Below are outward shift of the neighbours and gap between filled and empty levels for 16 oxygen vacancies in crystals that contain oxygen, as obtained from calculations with PBEsol in VASP.

```
crystal     crystal structure                                                                defect  mean outward shift of neighbours (Å)  gap between filled and empty levels (eV)
GeO2                   P3_221                                           O vacancy, cell of 26 atoms                                −0.262                                      3.39
CsAlMo2O8               P-3m1                             O vacancy (4-fold site), cell of 35 atoms                                 0.261                                      1.25
LaLuO3                  P-3m1                            O vacancy (12-fold site), cell of 29 atoms                                 0.021                                      0.95
Ga2InCuO4               P-6m2                   O vacancy (next to 3 Ga and 1 In), cell of 31 atoms                                −0.106                                      0.00
HfSi2SnO8               I-4m2                             O vacancy (2-fold site), cell of 35 atoms                                −0.256                                      1.08
CuRhO2                   R-3m   O vacancy, +3% biaxial strain in the (0001) plane, cell of 27 atoms                                −0.195                                      0.69
Cu5Ag3O4                   Cm                            O vacancy (next to 2 Cu), cell of 23 atoms                                −0.261                                      0.55
SiO2                    I-4m2                             O vacancy (site 3 of 3), cell of 29 atoms                                −0.262                                      4.84
AlGa3O6                    R3                             O vacancy (site 1 of 2), cell of 39 atoms                                −0.067                                      2.46
Ta2O5                    Pbam                             O vacancy (site 3 of 3), cell of 27 atoms                                −0.231                                      0.93
ZrTi3O8                    Pm                             O vacancy (site 7 of 8), cell of 23 atoms                                −0.049                                      0.50
YNbO4                    P2_1                             O vacancy (site 4 of 4), cell of 23 atoms                                 0.022                                      0.20
ZnIn4CdO8               F-43m                   O vacancy (next to 1 Cd and 3 In), cell of 27 atoms                                −0.122                                      0.41
Mg3ZnO4                 Pm-3m                   O vacancy (next to 4 Mg and 2 Zn), cell of 31 atoms                                −0.034                                      2.03
Li2O                     R-3m  O vacancy, +1.6% biaxial strain in the (111) plane, cell of 23 atoms                                 0.071                                      1.78
ScInSiGeO7                 P1                             O vacancy (site 3 of 7), cell of 32 atoms                                −0.167                                      2.59
```

Separating the 3 crystals that contain silicon from the others gives mean outward shifts of the neighbours of −0.228 Å and −0.073 Å, respectively. Gap between filled and empty levels and outward shift of the neighbours show no consistent connection in these data.